Calculated elastic constant C12, density, Young's modulus and elastic constant C44 of crystals of the Cu3Au type

Each of the 17 crystals of the Cu3Au type below is given with its elastic constant C12, density, Young's modulus and elastic constant C44. These were calculated with PBEsol in VASP 6.6.1.

```
crystal  C12 (GPa)  density (g/cm³)  Young's modulus (GPa)  C44 (GPa)
TaIr3       247.68             21.4                 560.25        277
Ru3W        259.83             14.5                 477.43        249
PdIr3       257.14             20.0                 413.55        190
Ni3Pt       194.30             13.2                 268.35        142
GaPt3       201.58             18.5                 251.78        112
YPt3        152.79             16.7                 228.71        106
ZrPd3       150.19             10.9                 234.68        106
NiCu3       162.46              9.4                 161.31         98
Ti3Sn       119.43              6.3                  99.43         93
LaGe3        54.20              7.1                 114.57         54
Sc3Zn        44.17              4.1                  94.67         44
La3Pb        34.80              8.4                  63.08         32
ZrIn3        74.53              8.3                  61.04         30
LuIn3        46.50              9.3                  74.15         30
LaTl3        41.55             11.3                  63.96         29
Ag3Sb        85.57             10.0                  71.58         27
LuTl3        48.75             13.1                  45.80         22
```

The density is highest for TaIr3 (21.4 g/cm³) and lowest for Sc3Zn (4.1 g/cm³). Crystals with a higher density mostly have a higher elastic constant C12 too. Not every pair fits. For LaTl3 the density is 11.3 g/cm³, for Ti3Sn it is 6.3 g/cm³, so LaTl3 has the higher density. Its elastic constant C12, 41.55 GPa, is still lower than that of Ti3Sn, 119.43 GPa. LuTl3 and NiCu3 break the tendency too. LuTl3 has the higher density, 13.1 g/cm³ against 9.4 g/cm³. Yet its elastic constant C12 is lower: 48.75 GPa against 162.46 GPa. NiCu3 and LuIn3 nearly match in density, at 9.4 g/cm³ and 9.3 g/cm³. They differ clearly in elastic constant C12, at 162.46 GPa and 46.50 GPa. The mean density is 16.1 g/cm³ for the 3 crystals that contain platinum and 11.0 g/cm³ for the rest.